### Crystals that contain tantalum: elastic constant C11, elastic constant C13 and shear modulus

Below are the elastic constant C11, elastic constant C13 and shear modulus of 8 crystals that contain tantalum. The values come from EAM calculations done in LAMMPS, not from measurement.

| crystal | C11 (GPa) | C13 (GPa) | shear modulus (GPa) |
|---|---|---|---|
| TaMo2 (CdI2 type) | 384.25 | 173.7 | 103.34 |
| TiTaMo6 (P4/mmm) | 377.14 | 162.9 | 105.62 |
| Ta2Mo5 (I4/mmm) | 373.08 | 174.7 | 103.59 |
| Ta3Ni4 (R-3) | 289.86 | 140.4 | 71.43 |
| TaCo2W2 (I4/mmm) | 289.55 | 166.1 | 80.13 |
| TiTaMo (P3m1) | 276.89 | 108.4 | 70.40 |
| ZrTaCu2 (P4mm) | 227.59 | 121.3 | 40.13 |
| Ti2Ta (P3m1) | 220.56 | 76.5 | 42.42 |

In most cases, the crystal with the higher elastic constant C11 also has the higher shear modulus. Against the tendency, the shear modulus of TaMo2 is lower than that of TiTaMo6 (103.34 GPa against 105.62 GPa), even though TaMo2 has the higher elastic constant C11 (384.25 GPa against 377.14 GPa). At the top of the range in elastic constant C11 sits TaMo2 with 384.25 GPa, and at the bottom Ti2Ta with 220.56 GPa.